## Defect formation energy, outward shift of the neighbours and maximum shift of a host atom in a set of point defects in crystals that contain nitrogen

We calculated the defect formation energy, outward shift of the neighbours and maximum shift of a host atom of 10 point defects in crystals that contain nitrogen with MACE-MPA-0, using MACE. The results are summarized in the table.

| crystal | crystal structure | defect | defect formation energy (eV) | mean outward shift of neighbours (Å) | max. shift of a host atom (Å) |
|---|---|---|---|---|---|
| B3PN2 | P3m1 | P vacancy, cell of 23 atoms | -0.2 | -0.2 | 0.38 |
| AlGaIn2N4 | Pm | In-on-Ga antisite, cell of 32 atoms | 1.3 | 0.2 | 0.18 |
| Cr2W2CN | P4mm | W vacancy (next to 4 C and 1 N), cell of 23 atoms | 1.8 | 0.0 | 0.14 |
| Zr4CN3 | Pmmm | C vacancy, cell of 31 atoms | 1.8 | 0.1 | 0.09 |
| Sc5InN6 | Cmmm | N vacancy (site 1 of 4), cell of 23 atoms | 1.9 | 0.0 | 0.14 |
| Ti2AlN | P6_3/mmc | Al vacancy, cell of 31 atoms | 2.6 | 0.0 | 0.03 |
| Li14P2N6O3 | P-3 | N vacancy, cell of 24 atoms | 3.3 | -0.2 | 0.46 |
| ScAl4InN6 | P3m1 | N vacancy (site 5 of 6), cell of 35 atoms | 4.2 | -0.1 | 0.11 |
| Si3N4 | I-43d | Si-on-N antisite, cell of 28 atoms | 4.7 | 0.3 | 0.29 |
| Y2ScGaN4 | R3m | Y vacancy (site 1 of 2), cell of 31 atoms | 6.5 | 0.1 | 0.15 |

The maximum shift of a host atom ranges from 0.03 Å for the Al vacancy in Ti2AlN to 0.46 Å for the N vacancy in Li14P2N6O3. Across these entries, the maximum shift of a host atom and the outward shift of the neighbours vary without an evident pattern between them. Of the crystals listed, 3 contain aluminium. Their mean maximum shift of a host atom is 0.11 Å, compared with 0.24 Å for the others. The defects here carry no charge, and the energies assume exchange of atoms with the pure elements.